Formation energies in crystals of space group Pnma

The following table contains the formation energies of 6 crystals of space group Pnma. None of the values are measured. They were obtained from calculations with PBE+U in VASP. The mean atomic mass is not a result of the calculations. It follows directly from the chemical formula.

| crystal | formation energy (eV/atom) | mean atomic mass (u) |
|---|---|---|
| NaMnPO4 | −2.585 | 24.70 |
| MnZnSnO4 | −1.827 | 43.29 |
| EuTm2O4 | −3.799 | 79.12 |
| GdCu5Pt | −0.261 | 95.72 |
| EuInPt | −0.797 | 153.95 |
| EuPt4C | −0.240 | 157.38 |

- In general, the mean atomic mass is higher where the formation energy is higher, with some exceptions.
- A case that does not fit is that of NaMnPO4 and EuTm2O4. The formation energy is −2.585 eV/atom for NaMnPO4 and −3.799 eV/atom for EuTm2O4, and the mean atomic mass is 24.70 u and 79.12 u, so the crystal with the higher formation energy here has the lower mean atomic mass.
- In this set, EuPt4C stands at the top in formation energy, with −0.240 eV/atom, and EuTm2O4 at the bottom, with −3.799 eV/atom.
- If the table is divided into the 3 crystals that contain platinum and the others, the mean formation energy of the two groups is −0.433 eV/atom and −2.737 eV/atom respectively.